**Calculated net spin moment per atom, density and mean nearest-neighbour distance for a set of crystals of four elements**

For 17 crystals of four elements, the net spin moment per atom, density and mean nearest-neighbour distance given below were computed with VASP 6.6.1 at the PBE level.

| crystal | structure | net moment per atom (μB) | density (g/cm³) | mean nearest-neighbour distance (Å) |
|---|---|---|---|---|
| BaFeCuAs2 | I-4m2 | 0.00 | 6.3 | 2.65 |
| MgMn3Ni8Sn4 | Pm-3m | 0.75 | 8.4 | 2.61 |
| Fe2CoNiPd2 | Amm2 | 1.49 | 9.5 | 2.58 |
| CoNi2Cu4Ir | Pm | 0.35 | 10.8 | 2.53 |
| EuBi2IO4 | P4/mmm | 0.75 | 8.1 | 2.47 |
| Co3Pd3Si2Ge | P-6 | 0.26 | 8.8 | 2.39 |
| Ce2LuScO6 | P3m1 | 0.20 | 7.0 | 2.24 |
| LaRuBi2O6 | R3 | 0.10 | 8.1 | 2.17 |
| Sr3VMoO7 | I4mm | 0.05 | 5.5 | 2.12 |
| CaRu2PbO6 | I-42m | 0.33 | 7.4 | 2.10 |
| Ca2VTeO6 | C2/m | 0.10 | 4.7 | 2.06 |
| CoNi2TeO6 | R3 | 0.30 | 6.2 | 2.01 |
| FeRuSb2O6 | C2/m | 0.50 | 6.4 | 2.01 |
| ZrTi2MoO8 | C222 | 0.16 | 4.5 | 2.00 |
| HfNbVO6 | Cm | 0.22 | 6.2 | 1.99 |
| Y2MnCoO6 | P-6m2 | 0.57 | 5.2 | 1.98 |
| V2ZnP4O14 | P-1 | 0.19 | 3.4 | 1.60 |

Among the crystals considered, CoNi2Cu4Ir has the highest density (10.8 g/cm³), while V2ZnP4O14 has the lowest (3.4 g/cm³). The density generally follows the mean nearest-neighbour distance, being higher in crystals whose mean nearest-neighbour distance is larger. This tendency is not without exceptions. Although BaFeCuAs2 has the larger mean nearest-neighbour distance (2.65 Å against 2.39 Å for Co3Pd3Si2Ge), its density of 6.3 g/cm³ is lower than that of Co3Pd3Si2Ge, 8.8 g/cm³. The mean density is 6.1 g/cm³ for the 12 crystals that contain oxygen and 8.8 g/cm³ for all others.